# Calculated Poisson's ratio and minimum direct gap of crystals that contain tellurium

Listed here are 18 crystals that contain tellurium with their Poisson's ratio and minimum direct gap. The values were calculated with r2SCAN+D3(BJ), using the unnamed plane-wave code.

| crystal | Poisson's ratio | minimum direct gap (eV) |
|---|---|---|
| AsPTe3 (C2/m) | 0.2308 | 0.296 |
| Bi4TeSe5 (Cm) | 0.2696 | 0.562 |
| InSbTeSe2 (R3m) | 0.2987 | 0.580 |
| Bi2Te3 (R3m) | 0.2654 | 0.591 |
| AgInTe2 (I-42d) | 0.3572 | 0.593 |
| In4TeSeS2 (P3m1) | 0.2600 | 0.616 |
| Te2H16C11 (P-1) | 0.3133 | 0.859 |
| Ga2TeSe (R3m) | 0.2314 | 0.918 |
| W4TeS7 (P3m1) | 0.2075 | 0.929 |
| BiTeS2 (C2) | 0.3154 | 0.940 |
| ZrHf2Te2S4 (C2/m) | 0.2271 | 1.071 |
| AsTeS2 (P1) | 0.2626 | 1.245 |
| CdTe (wurtzite) | 0.3564 | 1.271 |
| PTeH2C8F3 (P-1) | 0.2883 | 1.294 |
| W2TeS3 (Pmn2_1) | 0.2062 | 1.415 |
| Al2TeSe (R3m) | 0.2401 | 1.848 |
| TeCO (R3m) | 0.2356 | 3.341 |
| TeH4CN2 (P2_1/c) | 0.3294 | 3.641 |

Within this set, knowing the minimum direct gap of a crystal says little about its Poisson's ratio. No crystal in the table exceeds the Poisson's ratio of AgInTe2, which is 0.3572, and none falls below that of W2TeS3, which is 0.2062.